### Minimum direct gap, electron affinity and ionisation energy of films that contain oxygen

For 13 films that contain oxygen, the minimum direct gap, electron affinity and ionisation energy were calculated with CP2K 2026.2 at the PBE level and are given in the table. Before the calculations, the structures were relaxed using r2SCAN.

<table>
<tr><th>crystal</th><th>crystal structure</th><th>film</th><th>minimum direct gap (eV)</th><th>electron affinity (eV)</th><th>ionisation energy (eV)</th></tr>
<tr><td>Ag2CO3(001)</td><td>P2_1/m</td><td>4.9 Å</td><td>1.866</td><td>4.319</td><td>5.8</td></tr>
<tr><td>Ta2O5(010)</td><td>Cmmm</td><td>6.6 Å</td><td>2.984</td><td>3.684</td><td>5.5</td></tr>
<tr><td>GeO2(001)</td><td>P4_12_12</td><td>14.4 Å</td><td>2.206</td><td>5.843</td><td>8.0</td></tr>
<tr><td>LaYO3(11-20)</td><td>P-3m1</td><td>3.8 Å</td><td>2.844</td><td>1.476</td><td>4.2</td></tr>
<tr><td>LuGaO3(11-20)</td><td>R3c</td><td>5.4 Å</td><td>2.696</td><td>3.635</td><td>6.3</td></tr>
<tr><td>TiGeO4(010)</td><td>Cmmm</td><td>6.5 Å</td><td>1.766</td><td>6.004</td><td>7.8</td></tr>
<tr><td>CsAuO(100)</td><td>Cmcm</td><td>5.8 Å</td><td>1.367</td><td>1.290</td><td>2.7</td></tr>
<tr><td>NbAlO4(010)</td><td>Pbcn</td><td>16.9 Å</td><td>2.707</td><td>4.127</td><td>6.8</td></tr>
<tr><td>SnO2(0001)</td><td>P3_221</td><td>12.5 Å</td><td>1.672</td><td>5.501</td><td>7.2</td></tr>
<tr><td>Au2O3(010)</td><td>Fdd2</td><td>9.6 Å</td><td>0.311</td><td>6.314</td><td>6.6</td></tr>
<tr><td>NaHO(010)</td><td>P2_1/m</td><td>10.1 Å</td><td>2.758</td><td>1.363</td><td>4.0</td></tr>
<tr><td>ZrO2(010)</td><td>P2_1/c</td><td>5.2 Å</td><td>2.228</td><td>1.607</td><td>3.8</td></tr>
<tr><td>Ba2YTaO6(110)</td><td>Fm-3m</td><td>6.0 Å</td><td>2.122</td><td>2.856</td><td>5.0</td></tr>
</table>

For most crystals in the table, a higher ionisation energy corresponds to a larger electron affinity. This does not hold for GeO2(001) and Au2O3(010): GeO2(001) has the higher ionisation energy of the two, 8.0 eV compared with 6.6 eV, while its electron affinity of 5.843 eV is smaller than the 6.314 eV of Au2O3(010). The ionisation energy ranges from 2.7 eV for CsAuO(100) to 8.0 eV for GeO2(001).